Computed values for crystals of two elements: band gap, volume per atom and static permittivity

The band gap, volume per atom and static permittivity of 9 crystals of two elements are shown below. They were computed with Quantum ESPRESSO 7.5 at the PBEsol level.

| crystal | band gap (eV) | volume per atom (Å³) | static relative permittivity |
|---|---|---|---|
| NaBr (zinc blende) | 4.1 | 35.03 | 3.94 |
| KCl (CsCl type) | 5.0 | 25.86 | 7.83 |
| RbF (zinc blende) | 4.9 | 29.31 | 3.99 |
| LiBr (wurtzite) | 4.8 | 24.48 | 4.80 |
| SrC2 (I4/mmm) | 1.4 | 18.42 | 9.79 |
| GaN (rock salt) | 0.5 | 9.40 | 54.08 |
| CdCl2 (Pnnm) | 2.6 | 24.41 | 12.03 |
| RbI (CsCl type) | 3.4 | 41.23 | 8.11 |
| BeSe (wurtzite) | 3.1 | 16.82 | 7.69 |

The band gap and the static permittivity tend to move in opposite directions. A larger band gap usually goes with a lower static permittivity. KCl goes against this tendency when set beside NaBr. Its band gap is larger (5.0 eV against 4.1 eV). Its static permittivity is higher (7.83 against 3.94). The static permittivity ranges from 3.94 for NaBr to 54.08 for GaN.